Calculations with r2SCAN+rVV10 in VASP gave the distance to the site's neighbours, change in volume per atom and substitution energy of the 12 point defects in crystals that contain molybdenum in this table.

\begin{tabular}{lrrrrr}
\hline
crystal & crystal structure & defect & mean distance to neighbours (Å) & change in volume (\%) & substitution energy (eV) \\
\hline
MoPI & P6\_3mc & S-doped, cell of 24 atoms & 2.41 & -1.565 & -1.8 \\
NbMoTeSe3 & P3m1 & Fe-doped, cell of 24 atoms & 2.54 & -1.706 & 1.8 \\
Nb2WMoSe8 & Pmm2 & Cl-doped, cell of 24 atoms & 2.58 & -0.583 & -1.2 \\
TiMoTe2S2 & P-6m2 & Sc-doped, cell of 24 atoms & 2.58 & 2.280 & -1.7 \\
W3MoTe4Se4 & Pm & As-doped, cell of 24 atoms & 2.61 & -3.904 & 0.6 \\
WMoTe4 & P-6m2 & Br-doped, cell of 24 atoms & 2.62 & -0.968 & 0.2 \\
Mo4Te7Se & P3m1 & Sb-doped, cell of 36 atoms & 2.73 & -1.019 & 1.2 \\
WMoSi3Ge & P4mm & Sn-doped, cell of 24 atoms & 2.74 & 2.860 & 1.8 \\
NbMoTe2Se2 & P-6m2 & Sb-doped, cell of 24 atoms & 2.78 & 3.544 & 3.5 \\
TaWMo2Se8 & P-6m2 & Bi-doped, cell of 36 atoms & 2.83 & 3.337 & 4.4 \\
MoTe2 & P6\_3/mmc & Lu-doped, cell of 24 atoms & 2.89 & 2.332 & -0.3 \\
Mo2Te2SeS & P3m1 & Sb-doped, cell of 24 atoms & 2.92 & 4.434 & 3.4 \\
\hline
\end{tabular}

- As a tendency, the change in volume per atom is larger where the distance to the site's neighbours is larger.
- Compare Sb-doped Mo4Te7Se and Sc-doped TiMoTe2S2: Sb-doped Mo4Te7Se has the larger distance to the site's neighbours (2.73 Å, 2.58 Å), but the smaller change in volume per atom (−1.019 %, 2.280 %).
- Sb-doped Mo2Te2SeS has the largest distance to the site's neighbours in the table, 2.92 Å. S-doped MoPI has the smallest distance to the site's neighbours, 2.41 Å.

The defects are neutral, and their energies are for atoms exchanged with the pure elements.